Using VASP at the PBE level, we calculated the density, band gap and effective electron mass of 8 crystals that contain magnesium. The table summarizes the results.

| crystal | structure | density (g/cm³) | band gap (eV) | electron mass (mₑ) |
|---|---|---|---|---|
| Mg5TeSeS3 | Imm2 | 2.731 | 1.64 | 0.25 |
| Mg2Zn2SeS3 | Amm2 | 3.275 | 2.10 | 0.20 |
| Mg3Se2S | P-6m2 | 3.614 | 1.77 | 0.43 |
| Mg2Ti3O8 | P6_3mc | 3.657 | 2.70 | 2.27 |
| LaMgScO4 | I4mm | 5.130 | 2.78 | 0.68 |
| MgCd2O3 | Imm2 | 5.391 | 0.54 | 0.15 |
| MgCd2HgSe4 | Amm2 | 5.423 | 0.32 | 0.04 |
| MgZnTe2O8 | P2 | 5.655 | 1.16 | 0.26 |

At the extremes of effective electron mass lie Mg2Ti3O8, with 2.27 mₑ, and MgCd2HgSe4, with 0.04 mₑ. A larger effective electron mass mostly goes with a larger band gap. Compared with Mg2Zn2SeS3, MgZnTe2O8 has a larger effective electron mass, 0.26 mₑ against 0.20 mₑ, and nevertheless a smaller band gap, 1.16 eV against 2.10 eV.